Here we look at 8 elemental crystals. For each one, r2SCAN+D4 calculations in VASP 6.6.1 gave the Young's modulus, elastic constant C12, elastic constant C44 and elastic constant C11 shown in the table.

```
crystal	Young's modulus (GPa)	C12 (GPa)	C44 (GPa)	C11 (GPa)
Al (fcc)	124.6	68.44	54	152.00
As (Pm-3m)	117.5	36.21	32	190.10
Mg (fcc)	42.7	35.27	30	47.79
Ca (fcc)	24.9	17.04	18	24.16
Si (Pm-3m)	87.3	61.06	18	199.50
Sb (Pm-3m)	73.4	19.58	13	160.29
Ba (bcc)	15.1	6.43	9	13.08
Bi (Pm-3m)	54.5	11.36	7	136.41
```

As a rule, the higher the elastic constant C12, the higher the Young's modulus, though not without exceptions. An exception is Mg: its elastic constant C12 is higher than that of Sb (35.27 GPa against 19.58 GPa), yet its Young's modulus is lower (42.7 GPa against 73.4 GPa). The highest Young's modulus in the table belongs to Al (124.6 GPa), the lowest to Ba (15.1 GPa).